## Computed outward shift of the neighbours and maximum shift of a host atom for point defects in crystals that contain silicon

The outward shift of the neighbours and maximum shift of a host atom shown here for 8 point defects in crystals that contain silicon come from Tersoff calculations run in LAMMPS 22 Jul 2025.

<table>
<tr><th>crystal</th><th>crystal structure</th><th>defect</th><th>mean outward shift of neighbours (Å)</th><th>max. shift of a host atom (Å)</th></tr>
<tr><td>Si3Ge4</td><td>R3m</td><td>Ge vacancy (site 1 of 8), cell of 41 atoms</td><td>-0.66</td><td>2.636</td></tr>
<tr><td>SiC</td><td>R3m</td><td>Si vacancy, −1% biaxial strain in the (111) plane, cell of 53 atoms</td><td>0.37</td><td>0.380</td></tr>
<tr><td>SiO2</td><td>P6_322</td><td>Si vacancy, cell of 35 atoms</td><td>-0.04</td><td>0.343</td></tr>
<tr><td>Si13Ge3</td><td>Pm</td><td>Si vacancy (site 10 of 13), cell of 31 atoms</td><td>0.19</td><td>0.194</td></tr>
<tr><td>SiGe</td><td>R-3m</td><td>Ge vacancy, cell of 51 atoms</td><td>0.18</td><td>0.187</td></tr>
<tr><td>Si6Ge</td><td>R3m</td><td>Si-on-Ge antisite (site 2 of 2), cell of 42 atoms</td><td>-0.03</td><td>0.037</td></tr>
<tr><td>Si2Ge</td><td>C2/m</td><td>Ge-on-Si antisite (next to 2 Ge and 2 Si), −3% biaxial strain in the (001) plane, cell of 36 atoms</td><td>0.03</td><td>0.035</td></tr>
<tr><td>Si4Ge3</td><td>Cm</td><td>Si-on-Ge antisite (site 1 of 6), cell of 28 atoms</td><td>-0.03</td><td>0.035</td></tr>
</table>

Knowing the outward shift of the neighbours of a crystal here doesn't tell you much about its maximum shift of a host atom. The Si vacancy in SiC comes out on top for outward shift of the neighbours with 0.37 Å, while the Ge vacancy in Si3Ge4 sits at the bottom with -0.66 Å.